# Density of states near the Fermi level and defect formation energy of germanium vacancies

The table below lists the density of states near the Fermi level and defect formation energy of 14 germanium vacancies, all calculated with PBEsol in VASP 6.6.1.

```
crystal     crystal structure                                                      defect  DOS within 0.4 eV of the Fermi level (states/eV per atom)  defect formation energy (eV)
Ge2Sn5C3                 P3m1                  Ge vacancy (site 1 of 2), cell of 29 atoms                                                       0.17                          −1.2
Si4Ge3Sn                 P3m1                 Ge vacancy (next to 4 Ge), cell of 31 atoms                                                       0.17                           2.2
Si5Ge6C                  P3m1                  Ge vacancy (site 2 of 6), cell of 35 atoms                                                       0.20                           1.9
Si4GeC                   P3m1                                Ge vacancy, cell of 23 atoms                                                       0.22                           3.2
Ge7Sn3                    R3m                  Ge vacancy (site 2 of 7), cell of 29 atoms                                                       0.25                           2.1
Si4Ge4SnC                  Cm                  Ge vacancy (site 4 of 4), cell of 29 atoms                                                       0.27                           1.7
W4Si5Ge3                   Cm                  Ge vacancy (site 1 of 3), cell of 35 atoms                                                       0.29                           1.8
NbGe2                  P6_222                                Ge vacancy, cell of 26 atoms                                                       0.39                           1.3
HfTiSiGe                   Pm  Ge vacancy (next to 3 Hf, 2 Si and 4 Ti), cell of 31 atoms                                                       0.50                           2.5
Ba5Ge3                 P4/ncc                 Ge vacancy (next to 1 Ge), cell of 31 atoms                                                       0.64                           0.3
Zr2V2SiGe                P4mm                                Ge vacancy, cell of 23 atoms                                                       0.72                           4.3
Sr2Ni2SiGe               Pmm2                                Ge vacancy, cell of 23 atoms                                                       0.73                           2.1
Fe3Ge              Cu3Au type                                Ge vacancy, cell of 31 atoms                                                       0.78                           2.1
Cr2GeC               P6_3/mmc                                Ge vacancy, cell of 31 atoms                                                       0.95                           1.3
```

We looked for a connection between the defect formation energy and the density of states near the Fermi level in these data, but there is no clear one. On average, the defect formation energy is 2.5 eV for the 8 crystals that contain silicon and 1.0 eV for the rest. These are neutral defects. The energies listed are for atoms exchanged with the pure elements.